Data on work function and density of states near the Fermi level for films with (010) faces

Calculations with PBE in GPAW supplied the work function and density of states near the Fermi level shown here for 12 films with (010) faces. Prior to these calculations, PBEsol was used to relax the structures.

| crystal | crystal structure | film | work function (eV) | DOS within 0.2 eV of the Fermi level (states/eV per atom) |
|---|---|---|---|---|
| YPt(010) | Pnma | 4.5 Å | 3.5 | 0.59 |
| Pt2SiGe(010) | P2_1/m | 5.5 Å | 4.7 | 0.45 |
| Ta3B4(010) | Immm | 6.5 Å | 4.6 | 0.51 |
| CoB(010) | Cmcm | 14.3 Å | 5.1 | 0.50 |
| AuPdSn8(010) | – | 12 Å, Sn at the surface | 4.0 | 0.45 |
| TiTaW2(010) | – | 9 Å, Ti at the surface | 4.6 | 1.28 |
| TiNbSi4(010) | Amm2 | 7.0 Å | 4.5 | 0.49 |
| Ca2AgGe(010) | Amm2 | 7.7 Å | 3.0 | 0.60 |
| Fe3Co(010) | Cmmm | 7.9 Å | 4.1 | 0.97 |
| NiPtGe2(010) | P2_1/m | 7.2 Å | 4.6 | 0.52 |
| TiSiGe(010) | C2/c | 8.4 Å | 4.4 | 0.57 |
| Nb2WMo(010) | Cmmm | 6.8 Å | 4.6 | 1.07 |

No clear relation between work function and density of states near the Fermi level appears in this table. At 5.1 eV, the work function of CoB(010) is the largest listed. Ca2AgGe(010) sits at the other end with 3.0 eV.